Electron affinity, ionisation energy and minimum direct gap computed for sheets that contain oxygen

For 10 sheets that contain oxygen, the table gives the electron affinity, ionisation energy and minimum direct gap as calculated in Quantum ESPRESSO at the LDA level. Structure relaxation was done separately, with rev-vdW-DF2, before these runs.

| crystal | form | electron affinity (eV) | ionisation energy (eV) | minimum direct gap (eV) |
|---|---|---|---|---|
| SnO | 4 layers | 4.1 | 4.5 | 1.7 |
| PbHClO | 2 layers | 3.4 | 6.2 | 2.8 |
| SnPbO2 | 4 layers | 4.1 | 5.0 | 1.6 |
| GePbO2 | 2 layers | 2.9 | 4.8 | 2.5 |
| WBr2O2 | single layer | 6.4 | 7.0 | 0.7 |
| PdSeO3 | single layer | 4.4 | 5.5 | 1.2 |
| MoO3 | 2 layers | 7.1 | 8.7 | 2.5 |
| GeSnO2 | single layer | 4.2 | 5.9 | 2.1 |
| PbO | 4 layers | 2.9 | 4.5 | 1.9 |
| ZnPtO2 | 2 layers | 5.3 | 6.0 | 0.8 |

Crystals with a larger electron affinity mostly have a higher ionisation energy as well. PdSeO3 and PbHClO go against this tendency. PdSeO3 has the larger electron affinity (4.4 eV against 3.4 eV), yet its ionisation energy is lower: 5.5 eV against 6.2 eV. The mean ionisation energy is 5.1 eV among the 4 crystals that contain lead and 6.3 eV among the rest.